I used MACE 0.3.16 with MACE-MPA-0+D3(BJ) to calculate the formation energy, shear modulus, elastic constant C13 and elastic constant C33 of 12 crystals that contain tin, and the table lists the results.

```
crystal,structure,formation energy (eV/atom),shear modulus (GPa),C13 (GPa),C33 (GPa)
SnCO4,I-4,-1.39,12.95,30.2,36
ZnSnSe2,R3m,-0.42,11.89,10.4,43
Hg2GeSnP4,I-4,0.05,22.28,65.7,95
Ba3SnO5,I4/mcm,-2.53,31.16,53.8,119
ZrGe2SnO6,R3m,-2.06,39.67,65.3,121
Li8SnO6,P6_3cm,-2.03,44.95,51.6,133
GeSnO3,R32,-1.45,33.03,109.6,178
HfZn2SnO6,R3,-2.30,78.55,85.2,210
KLaHfSnO6,P4/mmm,-2.96,88.65,99.3,320
Si4SnC5,I-4m2,-0.08,127.19,156.2,332
Zr2GeSnO8,I-42m,-2.70,73.52,133.1,335
Si5SnC6,P3m1,-0.08,134.24,83.0,472
```

Where one crystal has a higher shear modulus than another, its elastic constant C33 is in most cases higher too. The tendency does not hold for KLaHfSnO6 and Zr2GeSnO8. The shear modulus is 88.65 GPa for KLaHfSnO6 and 73.52 GPa for Zr2GeSnO8, so it is higher for KLaHfSnO6, whereas the elastic constant C33 of KLaHfSnO6 (320 GPa) is lower than that of Zr2GeSnO8 (335 GPa). Of the crystals in the table, Si5SnC6 has the highest shear modulus (134.24 GPa) and ZnSnSe2 the lowest (11.89 GPa). Averaged over the 3 crystals that contain carbon, the shear modulus is 91.46 GPa. For the rest of the table, the mean is 47.08 GPa.